**Computed volume per atom and formation energy for a set of crystals of space group R3m that contain nitrogen**

The following table reports calculated volume per atom and formation energy for 12 crystals of space group R3m that contain nitrogen, obtained with PET-OMAD-S in UPET 0.3.1.

```
crystal     volume per atom (Å³)  formation energy (eV/atom)
ZrTi2Nb2N5                10.273                     -1.6337
ZnSiN2                    10.467                     -0.6305
HfTiCN                    10.732                     -1.4921
Zr2TaNb2N5                10.966                     -1.4854
Sc2GaIn2N5                11.370                     -0.7785
Al2GaInN4                 11.909                     -0.8142
Ga7AsN6                   12.618                     -0.4270
Al2GaAs2N5                12.664                     -0.2651
Al2In3N5                  13.431                     -0.4963
ZnSnN2                    13.512                      0.0205
ZnSnAsN                   18.706                      0.1478
In2SbN                    23.632                      0.2835
```

For the majority of entries, a crystal whose volume per atom is larger than that of another also has a higher formation energy. For Zr2TaNb2N5 and ZnSiN2 the trend is reversed: Zr2TaNb2N5 has the larger volume per atom of the two (10.966 Å³ against 10.467 Å³), while its formation energy is lower (-1.4854 eV/atom against -0.6305 eV/atom).